The table lists the mean nearest-neighbour distance and work function of 13 films with (001) faces, all calculated with PBE in GPAW 26.7.0.

\begin{tabular}{lrrrr}
\hline
crystal & crystal structure & film & mean nearest-neighbour distance (Å) & work function (eV) \\
\hline
KLi2(001) & – & 8 Å, Li at the surface & 3.249 & 2.77 \\
Au(001) & fcc & 14.6 Å & 2.943 & 5.11 \\
Ag2Pd(001) & – & 9 Å, Ag at the surface & 2.818 & 4.29 \\
In5W2(001) & – & 13 Å, W at the surface & 2.791 & 4.41 \\
Ti(001) & fcc & 8.2 Å & 2.761 & 3.98 \\
ZrGe(001) & Pnma & 10.8 Å & 2.725 & 3.81 \\
Al2Ni(001) & Immm & 4.0 Å & 2.616 & 4.14 \\
Cu2Ru(001) & I4/mmm & 17.5 Å & 2.564 & 4.72 \\
TaAsP(001) & P2/m & 20.0 Å & 2.515 & 3.81 \\
PdSe2(001) & Pa-3 & 12.4 Å & 2.477 & 4.87 \\
FeMo2As3(001) & – & 10 Å, Fe at the surface & 2.452 & 3.98 \\
Fe(001) & bcc & 5.7 Å & 2.451 & 3.96 \\
Ge5Te2O8(001) & – & 9 Å, Te at the surface & 1.930 & 5.74 \\
\hline
\end{tabular}

Knowing the mean nearest-neighbour distance of a crystal in this table tells us little about its work function. The work function is largest for Ge5Te2O8(001) and smallest for KLi2(001): 5.74 eV against 2.77 eV.